A table of effective electron mass, density and effective hole mass for crystals that contain sodium

The table lists the effective electron mass, density and effective hole mass of 8 crystals that contain sodium, calculated with MS2 in GPAW.

| crystal | structure | electron mass (mₑ) | density (g/cm³) | hole mass (mₑ) |
|---|---|---|---|---|
| NaPbI3 | cubic perovskite | 0.2 | 4.17 | 0.11 |
| NaI | rock salt | 0.3 | 3.71 | 0.85 |
| NaBr | rock salt | 0.3 | 3.26 | 1.08 |
| Na2Te | antifluorite | 0.2 | 3.02 | 0.74 |
| Na3LiI4 | P-43m | 0.4 | 2.95 | 1.43 |
| Na2HI | P4/mmm | 0.4 | 2.65 | 1.38 |
| NaCl | rock salt | 0.4 | 2.23 | 1.35 |
| NaH | rock salt | 0.5 | 1.47 | 1.55 |

The effective electron mass broadly decreases as the density increases across the table. NaI is an exception: its density is higher than that of Na2Te (3.71 g/cm³ against 3.02 g/cm³), yet its effective electron mass is larger (0.3 mₑ against 0.2 mₑ).